## The mean nearest-neighbour distance and band gap of sheets that contain tellurium

I ran r2SCAN+rVV10 calculations in the unnamed plane-wave code for 15 sheets that contain tellurium, and the table below gives the mean nearest-neighbour distance and band gap that came out of them.

| crystal | form | mean nearest-neighbour distance (Å) | band gap (eV) |
|---|---|---|---|
| SnTe | 2 layers | 2.950 | 0.6 |
| GeBi2Te2Se2 | single layer | 2.902 | 0.7 |
| GeSb2Te2Se2 | single layer | 2.850 | 0.6 |
| Zr2TiTe6 | single layer | 2.836 | 0.0 |
| Sb4Te4SeS | single layer | 2.793 | 1.0 |
| MoTe2 | 4 layers | 2.720 | 1.0 |
| CrTe2 | 2 layers | 2.698 | 0.0 |
| Ge2Sn2TeSe3 | single layer | 2.628 | 1.2 |
| Ge2Te3 | 4 layers | 2.613 | 0.0 |
| Ga2Bi2Te2SeS3 | single layer | 2.613 | 0.5 |
| MoTeSe | single layer | 2.598 | 1.4 |
| Mo2Te3S | single layer | 2.562 | 1.2 |
| Mo2Te2SeS | single layer | 2.535 | 1.3 |
| CrSiTe3 | 2 layers | 2.522 | 0.8 |
| MoTeS | parallel, Te over a hollow | 2.521 | 0.0 |

Among the crystals that contain selenium, of which there are 7, the mean band gap comes to 1.0 eV. The other crystals have a mean of 0.5 eV. I looked for a link between the band gap and the mean nearest-neighbour distance, but within this table there is none that stands out.